Values for net spin moment per atom outside the frozen 4f shells and volume per atom of 13 crystals of space group R-3m come from PBE calculations run in VASP. Only the mean atomic mass is not a calculated value. It follows from the formula.

\begin{tabular}{lrrr}
\hline
crystal & mean atomic mass (u) & net moment per atom, without frozen 4f (μB) & volume per atom (Å³) \\
\hline
DyFe12C6 & 47.62 & 0.0 & 9.4 \\
DyCo12B6 & 49.19 & 0.4 & 9.9 \\
HoMn12B6 & 46.79 & 0.6 & 10.3 \\
NdFe12B6 & 46.28 & 1.0 & 10.4 \\
Sm2Mn17C3 & 57.76 & 0.2 & 12.2 \\
Er2Cr15Ga2C3 & 58.63 & 0.0 & 12.6 \\
Tb2Al3Co14 & 64.41 & 0.9 & 13.0 \\
Sm2Ga2Co15 & 69.69 & 1.1 & 13.2 \\
Sm2Mn15Ni2 & 65.38 & 0.5 & 13.3 \\
Pr2Al3Co14 & 62.52 & 0.9 & 13.4 \\
Ho2Mn15Ir2 & 80.97 & 0.5 & 13.6 \\
Nd4ZnFe10Ge3 & 78.82 & 1.1 & 16.6 \\
PrEr4Al12Ni3 & 65.49 & 0.0 & 18.7 \\
\hline
\end{tabular}

There is no clear relation between the volume per atom and the net spin moment per atom outside the frozen 4f shells in this table. Mean net spin moment per atom outside the frozen 4f shells: 0.1 μB for the 3 crystals that contain carbon, 0.7 μB for the others.